**Calculated volume per atom and minimum direct gap of crystals that contain tungsten**

Calculations with PBE in Quantum ESPRESSO give the volume per atom and minimum direct gap for each of the 13 crystals that contain tungsten in the table.

| crystal | volume per atom (Å³) | minimum direct gap (eV) |
|---|---|---|
| WSO6 (P4mm) | 12.766 | 1.422 |
| Sr2WO5 (Pnma) | 14.113 | 2.893 |
| WTeO6 (R-3) | 12.741 | 2.119 |
| WSnO5 (Pm) | 13.943 | 1.237 |
| Sr2WMoO8 (I-4) | 15.108 | 3.916 |
| BaWO4 (I4_1/a) | 17.462 | 4.691 |
| La2WO6 (R-3) | 20.610 | 3.138 |
| WSe3 (P4/ncc) | 32.148 | 0.607 |
| ZnWO4 (P2/c) | 11.404 | 2.893 |
| WO3 (Im-3) | 14.087 | 0.644 |
| WMoO6 (P4/mmm) | 13.995 | 0.265 |
| Sr2ZnWO6 (Fm-3m) | 12.956 | 3.140 |
| Sr2ZnWO6 (P2_1/c) | 12.908 | 3.271 |

Sorting the crystals by minimum direct gap leaves the volume per atom without any clear order, so the two appear unrelated in this set. With 32.148 Å³, the volume per atom of WSe3 is the largest in the table. The volume per atom of ZnWO4, 11.404 Å³, is the smallest.